Mean nearest-neighbour distance and band gap of crystals of space group I-4m2

Listed here are 11 crystals of space group I-4m2 together with their mean nearest-neighbour distance and band gap. The values come from r2SCAN calculations run in the unnamed plane-wave code.

| crystal | mean nearest-neighbour distance (Å) | band gap (eV) |
|---|---|---|
| GaIn2N3 | 2.07 | 0.325 |
| LuScAs2O8 | 1.77 | 4.666 |
| TiNbAl2 | 2.74 | 0.000 |
| Mg2Zn2CdTe5 | 2.72 | 1.889 |
| TaNb2VC4 | 2.18 | 0.000 |
| Ti2SiGeO8 | 1.73 | 3.096 |
| La2Ga5In5Ni | 2.74 | 0.000 |
| FeSbO4 | 1.97 | 2.392 |
| LaNbSi2O8 | 1.74 | 2.653 |
| VWO4 | 1.94 | 0.000 |
| HfTi2MoN4 | 2.12 | 0.000 |

Of the crystals listed, 5 contain oxygen. Their mean band gap is 2.561 eV, compared with 0.369 eV for the others. On the whole, the band gap and the mean nearest-neighbour distance move in opposite directions: a larger band gap mostly goes with a smaller mean nearest-neighbour distance. For Mg2Zn2CdTe5 and VWO4, the relation is reversed. The band gap of Mg2Zn2CdTe5 is larger (1.889 eV against 0.000 eV), but its mean nearest-neighbour distance is larger (2.72 Å against 1.94 Å).